Calculated band gap, maximum zone-centre phonon frequency without LO shift and mean nearest-neighbour distance of crystals that contain zinc

The following table contains band gap, maximum zone-centre phonon frequency without LO shift and mean nearest-neighbour distance for 20 crystals that contain zinc. The values were calculated with VASP 6.6.1 at the PBEsol level.

| crystal | structure | band gap (eV) | max. phonon at Γ, no LO shift (cm⁻¹) | mean nearest-neighbour distance (Å) |
|---|---|---|---|---|
| ZnBeO2 | C2/m | 2.3 | 1038.0 | 1.66 |
| Zn3CdO4 | P-43m | 0.2 | 510.2 | 2.01 |
| ZnCoF4 | Cmmm | 0.2 | 502.8 | 2.01 |
| ZnAlC | half-Heusler | 0.0 | 269.2 | 2.27 |
| MgZn2SeS2 | Imm2 | 2.0 | 344.4 | 2.37 |
| ZnBe3Te4 | R3m | 1.6 | 499.4 | 2.45 |
| ZnNi | CsCl type | 0.0 | 251.5 | 2.46 |
| Zn5Te3Se2 | I-4m2 | 1.0 | 220.1 | 2.53 |
| Mg2ZnCdS4 | C2/m | 1.2 | 305.9 | 2.57 |
| Zn2GaCuTe4 | I-42m | 0.7 | 200.7 | 2.58 |
| SrZnSbF | P4/nmm | 0.0 | 259.0 | 2.61 |
| LiZn | CsCl type | 0.0 | 359.7 | 2.63 |
| NaZn2Ge2 | I4/mmm | 0.0 | 250.9 | 2.64 |
| MgZn2Se3 | P-3m1 | 0.0 | 277.7 | 2.65 |
| ZnHg2Te3 | C2 | 0.3 | 198.2 | 2.69 |
| Mg5ZnSe6 | Cmmm | 0.6 | 228.5 | 2.69 |
| Zn2TeS | P4/mmm | 0.0 | 189.2 | 2.69 |
| Ti2ZnPd | P4/mmm | 0.0 | 256.1 | 2.70 |
| ZnGa3 | Cu3Au type | 0.0 | 165.3 | 2.87 |
| Sc2ZnSn | P4/mmm | 0.0 | 228.0 | 2.92 |

- The maximum zone-centre phonon frequency without LO shift is mostly lower where the mean nearest-neighbour distance is larger.
- An exception is formed by MgZn2Se3 and Zn5Te3Se2: the mean nearest-neighbour distance of MgZn2Se3 (2.65 Å) is larger than that of Zn5Te3Se2 (2.53 Å), yet its maximum zone-centre phonon frequency without LO shift (277.7 cm⁻¹) is higher than that of Zn5Te3Se2 (220.1 cm⁻¹).
- The tendency is likewise not followed by Ti2ZnPd and Zn2GaCuTe4. The larger mean nearest-neighbour distance is found for Ti2ZnPd (2.70 Å, compared with 2.58 Å for Zn2GaCuTe4), while the maximum zone-centre phonon frequency without LO shift of Ti2ZnPd, 256.1 cm⁻¹, is higher than that of Zn2GaCuTe4, 200.7 cm⁻¹.
- Among the crystals listed, ZnBeO2 has the highest maximum zone-centre phonon frequency without LO shift, at 1038.0 cm⁻¹, and ZnGa3 the lowest, at 165.3 cm⁻¹.